Sheets that contain gallium: band gap and ionisation energy

Here we collect 7 sheets that contain gallium. For each one the table gives the band gap and ionisation energy, calculated with rev-vdW-DF2 using Quantum ESPRESSO 7.5.

| crystal | form | band gap (eV) | ionisation energy (eV) |
|---|---|---|---|
| GaS | 2 layers | 2.0 | 6.1 |
| Ga2SeS | 2 layers | 1.6 | 5.9 |
| GaSe | turned 180°, Se over Se | 1.5 | 5.8 |
| GaSBr | single layer | 1.4 | 6.5 |
| Ga5InTe6 | single layer | 1.3 | 5.2 |
| Ga2Se5 | 2 layers | 1.2 | 5.5 |
| GaBi2SbTe6 | 2 layers | 0.2 | 5.2 |

If you compare pairs of crystals, the one with the larger band gap mostly also has the higher ionisation energy. The tendency does not hold for Ga2SeS and GaSBr. The band gap of Ga2SeS is 1.6 eV and that of GaSBr is 1.4 eV, but the ionisation energy of Ga2SeS (5.9 eV) is lower than that of GaSBr (6.5 eV). Among these crystals, GaS has the largest band gap (2.0 eV) and GaBi2SbTe6 the smallest (0.2 eV).